## Computed minimum optical phonon frequency and effective electron mass for crystals that contain silver

The values below are calculated with PBEsol in VASP and cover the minimum optical phonon frequency and effective electron mass of 17 crystals that contain silver.

| crystal | min. optical phonon at Γ (cm⁻¹) | electron mass (mₑ) |
|---|---|---|
| YAgS2 (P3m1) | 66 | 0.8 |
| ScAgS2 (P3m1) | 60 | 0.8 |
| SrAgTeF (P4/nmm) | 55 | 0.2 |
| AlGaAg2S4 (I-42m) | 55 | 0.2 |
| TaAgO3 (R-3c) | 55 | 0.5 |
| Ag3SBr (R3) | 55 | 0.2 |
| Cs2AgAsCl6 (Fm-3m) | 47 | 0.3 |
| NaAgBrF (R3m) | 44 | 0.3 |
| Zn2AlAgSe4 (I-42m) | 44 | 0.1 |
| AlGaAg2O4 (P-3m1) | 41 | 0.4 |
| Na2TlAgO2 (I4mm) | 39 | 0.8 |
| Cs2TiAg2Te4 (P4_2/mcm) | 26 | 0.9 |
| GaAg2BiS4 (I-42m) | 25 | 0.6 |
| LiAgS (Cmcm) | 25 | 0.3 |
| Rb2AgSbCl6 (Fm-3m) | -47 | 0.3 |
| Ag2SnBr6 (Fm-3m) | -97 | 0.5 |
| AgPO3 (R3m) | -140 | 0.4 |

The highest minimum optical phonon frequency belongs to YAgS2, with 66 cm⁻¹. At the other end, the minimum optical phonon frequency of AgPO3 is lowest, with -140 cm⁻¹. No consistent trend links the effective electron mass to the minimum optical phonon frequency among the crystals listed. We mark imaginary frequencies with a minus sign in the phonon table. Their presence shows that this form of the structure is not stable.